Results for crystals of space group P3m1: formation energy and volume per atom

We ran r2SCAN+D3(BJ) calculations in VASP 6.6.1 for 9 crystals of space group P3m1, and the table gives their formation energy and volume per atom.

| crystal | formation energy (eV/atom) | volume per atom (Å³) |
|---|---|---|
| Y2Bi2NCl | -0.9079 | 24.5 |
| Y2Bi2PCl | -0.8623 | 28.9 |
| Y2Bi2AsCl | -0.8334 | 29.8 |
| ZrW3Te4S4 | -0.6237 | 22.2 |
| Ga4Te2SeS | -0.5271 | 26.5 |
| Pt5Te3Se6S | -0.4063 | 21.9 |
| GeSnSeS3 | -0.3702 | 22.1 |
| InB5P3N3 | -0.2947 | 10.1 |
| Ge2SeS3 | -0.2886 | 20.4 |

The highest formation energy in the table belongs to Ge2SeS3, at -0.2886 eV/atom. At the other end is Y2Bi2NCl, with -0.9079 eV/atom. There is a tendency for the formation energy to be lower in crystals whose volume per atom is larger.

Compare Y2Bi2AsCl with Y2Bi2NCl. With 29.8 Å³, Y2Bi2AsCl has a larger volume per atom than Y2Bi2NCl (24.5 Å³), and still its formation energy of -0.8334 eV/atom is higher than that of Y2Bi2NCl, which is -0.9079 eV/atom. A mean formation energy of -0.8679 eV/atom holds for the 3 crystals that contain chlorine, compared with -0.4184 eV/atom for the others.